### Crystals that contain zinc: calculated effective electron mass and band gap

The following table gives calculated values of effective electron mass and band gap for 17 crystals that contain zinc. The calculations were carried out in VASP at the LDA level. All calculations start from crystal structures that had been relaxed beforehand with PBEsol. No calculation was needed for the mean atomic mass, which is obtained directly from the chemical formula.

```
crystal        structure  mean atomic mass (u)  electron mass (mₑ)  band gap (eV)
ZnCdW2O8              P2                  56.1               1.789          2.832
La2HfZnO6          Fm-3m                  61.8               0.667          1.824
Zn2Ga2O5        P6_3/mmc                  38.9               0.196          1.149
Zn5CdTe5Se          P3m1                  96.4               0.074          0.310
Zn3GaBN4              Cc                  37.0               0.272          0.782
ZnSnO3               R32                  46.4               0.188          1.133
MgZn3Hg2S6            Cm                  67.8               0.128          0.809
ZnCdSiO4      I2_12_12_1                  38.6               0.316          2.092
MgZnO2              C2/m                  30.4               0.277          2.179
MgZnSiO4      I2_12_12_1                  26.0               0.375          3.398
ZnSiCS               R3m                  34.4               0.320          0.826
Ta2Zn2O7           Fd-3m                  55.0               0.274          1.556
Na2HfZnO4           C2/m                  44.2               0.366          2.850
Zn3AlGaN4             Cc                  38.8               0.240          0.942
MgZn2CdSi2O8          C2                  32.3               0.345          2.566
CaZnW2O8              P2                  50.1               3.211          3.161
ZnSi2SnO7             C2                  32.0               0.387          3.067
```

The effective electron mass and the band gap broadly rise together: crystals whose effective electron mass is larger usually also have a larger band gap. Not all crystals follow the trend, as ZnCdW2O8 and MgZnSiO4 show. The effective electron mass is larger for ZnCdW2O8 (1.789 mₑ versus 0.375 mₑ), but the band gap of ZnCdW2O8, 2.832 eV, is smaller than that of MgZnSiO4, 3.398 eV.

Another exception is found when La2HfZnO6 is compared with Na2HfZnO4. With 0.667 mₑ against 0.366 mₑ, La2HfZnO6 has the larger effective electron mass of the two, yet its band gap is smaller, namely 1.824 eV as opposed to 2.850 eV for Na2HfZnO4. At the upper end of the effective electron mass values stands CaZnW2O8 with 3.211 mₑ, and at the lower end stands Zn5CdTe5Se with 0.074 mₑ.